# Table of ionisation energy, electron affinity and minimum direct gap for films with (110) faces

In this exercise we work with 11 films with (110) faces, whose ionisation energy, electron affinity and minimum direct gap were computed at the PBE0@PBE level in GPAW. Structural relaxation was not part of these runs: it had been done before with r2SCAN.

\begin{tabular}{lrrrrr}
\hline
crystal & crystal structure & film & ionisation energy (eV) & electron affinity (eV) & minimum direct gap (eV) \\
\hline
LaSO(110) & Cmce & 5.4 Å & 5.09 & 1.02 & 4.1 \\
SnC(110) & zinc blende & 3.6 Å, H-capped & 5.87 & 1.30 & 4.9 \\
MgO(110) & rock salt & 14.9 Å & 6.38 & 1.88 & 4.5 \\
Na2PtH6(110) & Fm-3m & 10.2 Å & 7.35 & 1.95 & 5.4 \\
SiGe(110) & zinc blende & 3.9 Å, H-capped & 5.71 & 2.17 & 3.5 \\
AlN(110) & zinc blende & 15.5 Å & 6.97 & 2.17 & 5.0 \\
SiC(110) & zinc blende & 9.2 Å, H-capped & 6.04 & 2.42 & 3.6 \\
AgGaS2(110) & I-42d & 12.0 Å & 7.21 & 3.71 & 3.5 \\
MgTe(110) & rock salt & 16.7 Å & 5.59 & 3.76 & 1.8 \\
AlAs(110) & zinc blende & 12.1 Å & 6.10 & 3.77 & 2.9 \\
HfSnS4(110) & Imma & 7.7 Å & 7.17 & 4.66 & 2.5 \\
\hline
\end{tabular}

Reading down the column, Na2PtH6(110) has the largest minimum direct gap, 5.4 eV, and MgTe(110) the smallest, 1.8 eV. Minimum direct gap and electron affinity tend to move in opposite directions here, a larger minimum direct gap mostly coming with a smaller electron affinity. Compare Na2PtH6(110) with LaSO(110). With 5.4 eV against 4.1 eV, Na2PtH6(110) has the larger minimum direct gap, and still its electron affinity is larger: 1.95 eV against 1.02 eV.